The following table covers 15 films that contain phosphorus and gives their electron affinity, band gap, surface energy and ionisation energy as calculated with LDA in VASP.

```
crystal            crystal structure    film  electron affinity (eV)  band gap (eV)  surface energy (J/m²)  ionisation energy (eV)
NaSnP(11-20)                  P6_3mc   3.8 Å                    3.34            0.7                  0.602                   4.002
Al2In3AsP4(11-20)                R3m   4.0 Å                    3.95            1.8                  0.673                   5.749
AlGa4P5(11-20)                   R3m   3.8 Å                    4.04            1.8                  0.824                   5.810
In2SbP(11-20)                   P3m1   8.7 Å                    4.07            1.1                  0.460                   5.144
AlP(10-10)                  wurtzite   6.6 Å                    4.18            1.7                  0.932                   5.901
InCuPI(11-20)                    R3m  10.3 Å                    4.25            0.9                  0.526                   5.109
GaIn2P3(100)                    Imm2   8.0 Å                    4.26            1.2                  0.811                   5.413
ZnCdPF(11-20)                  P-6m2   8.1 Å                    4.50            0.9                  0.385                   5.386
AlGa2P3(11-20)                  P3m1   7.7 Å                    4.52            1.1                  1.014                   5.648
Al2Ga3P5(010)                     Cm   7.7 Å                    4.53            1.1                  1.023                   5.675
AlInAsP(11-20)                   R3m  10.1 Å                    4.57            0.8                  0.733                   5.386
Ga2AsP(11-20)                    R3m   9.7 Å                    4.58            0.7                  0.877                   5.264
Al2AsP(11-20)                    R3m   9.9 Å                    4.87            0.8                  0.974                   5.660
Al2Ga2As3P(11-20)                R3m   5.9 Å                    5.27            0.2                  0.934                   5.456
BP(110)                  zinc blende   6.4 Å                    5.43            0.5                  2.344                   5.900
```

At 2.344 J/m², the surface energy of BP(110) is the highest in the set. ZnCdPF(11-20) has the lowest, 0.385 J/m². Crystals with a higher ionisation energy mostly have a higher surface energy as well. Al2In3AsP4(11-20) and Ga2AsP(11-20) go the other way. Al2In3AsP4(11-20) has the higher ionisation energy, 5.749 eV against 5.264 eV, and still its surface energy is lower, 0.673 J/m² against 0.877 J/m². AlGa2P3(11-20) and AlGa4P5(11-20) form another counterexample. AlGa4P5(11-20) carries the higher ionisation energy of the two, 5.810 eV to 5.648 eV, yet AlGa4P5(11-20) ends up with a lower surface energy, 0.824 J/m² versus 1.014 J/m². The ionisation energy hardly separates AlP(10-10) (5.901 eV) from BP(110) (5.900 eV), while the surface energy does: 0.932 J/m² against 2.344 J/m².